A table of effective hole mass and band gap for crystals that contain sulfur

The values in the table below are the effective hole mass and band gap of 6 crystals that contain sulfur, calculated with PBE using Quantum ESPRESSO 7.5. The crystal structures themselves had been relaxed beforehand with PBE+D3(BJ). The column with the mean atomic mass needs no calculation, as it is fixed by the formula.

```
crystal	hole mass (mₑ)	band gap (eV)	mean atomic mass (u)
Zn2SO4 (P2/c)	0.675	2.520	32.40
Al2SeS (R3m)	0.508	1.238	41.25
Al2Tl2Se3S (P3m1)	0.282	0.640	91.46
ZrHfS4 (P2/m)	0.638	0.721	66.33
PtSnS4 (P2/m)	0.484	0.668	73.67
MoS2 (R3m)	0.681	0.757	53.36
```

The effective hole mass tends to move opposite to the mean atomic mass, in the sense that crystals whose mean atomic mass is higher mostly have a smaller effective hole mass. Not every pair fits, though. ZrHfS4 has a mean atomic mass of 66.33 u and Al2SeS one of 41.25 u, so ZrHfS4 is the one with the higher mean atomic mass, and still its effective hole mass of 0.638 mₑ is larger than the 0.508 mₑ of Al2SeS. The effective hole mass ranges from 0.282 mₑ for Al2Tl2Se3S up to 0.681 mₑ for MoS2.